Crystals that contain aluminium compared by volume per atom and longitudinal speed of sound

We start from 7 crystals that contain aluminium. For each of them the table gives the volume per atom and longitudinal speed of sound, calculated at the r2SCAN level with the unnamed plane-wave code.

| crystal | structure | volume per atom (Å³) | longitudinal speed of sound (km/s) |
|---|---|---|---|
| ScAlInBP4 | Cm | 18.85 | 6.050 |
| ThAl8Cu4 | I4/mmm | 15.43 | 5.778 |
| Sc4AlInN6 | C2/m | 11.09 | 8.989 |
| Nb6AlIr | Pm-3 | 17.18 | 5.905 |
| BaCaAlRuO6 | F-43m | 11.63 | 7.565 |
| ZnAl2Te4 | P-42m | 30.80 | 3.780 |
| Al2In2Sb3As | Amm2 | 30.43 | 4.282 |

In most cases, the crystal with the larger volume per atom has the lower longitudinal speed of sound. ScAlInBP4 and ThAl8Cu4 go against this. The volume per atom is larger for ScAlInBP4 (18.85 Å³) than for ThAl8Cu4 (15.43 Å³), whereas the longitudinal speed of sound of ScAlInBP4, 6.050 km/s, is higher than that of ThAl8Cu4, 5.778 km/s.